My calculations with WC in FLEUR gave the densities of states at the Fermi level of the 8 crystals of four elements shown in the table. The crystal structures used here had already been relaxed with PBE. Unlike the other columns, the mean atomic mass comes from the formula and not from the calculations.

| crystal | structure | DOS at the Fermi level (states/eV per atom) | mean atomic mass (u) |
|---|---|---|---|
| La2ZnNiS6 | R-3 | 0.4 | 59 |
| InTlCo2Cu2 | P-6m2 | 0.6 | 94 |
| Li2In3Sn2Pb | Pmmm | 0.4 | 100 |
| La2In3Sn2Pb | Pmmm | 0.6 | 133 |
| Na2In3Sn2Pb | Pmmm | 0.5 | 104 |
| GaNi2Cu2Ag3 | Pmmm | 0.3 | 80 |
| SnGeSiC | R3m | 0.0 | 58 |
| YCd4PO4 | P4/mmm | 0.0 | 63 |

In general I found that a higher density of states at the Fermi level goes together with a higher mean atomic mass, but not in every case. I noticed at least one case that does not fit. With 0.4 states/eV per atom, the density of states at the Fermi level of La2ZnNiS6 is higher than the 0.3 states/eV per atom of GaNi2Cu2Ag3, but the mean atomic mass of La2ZnNiS6 is lower, at 59 u against 80 u. For the 4 crystals that contain indium, I got a mean density of states at the Fermi level of 0.5 states/eV per atom, compared with 0.2 states/eV per atom for all other crystals in the table.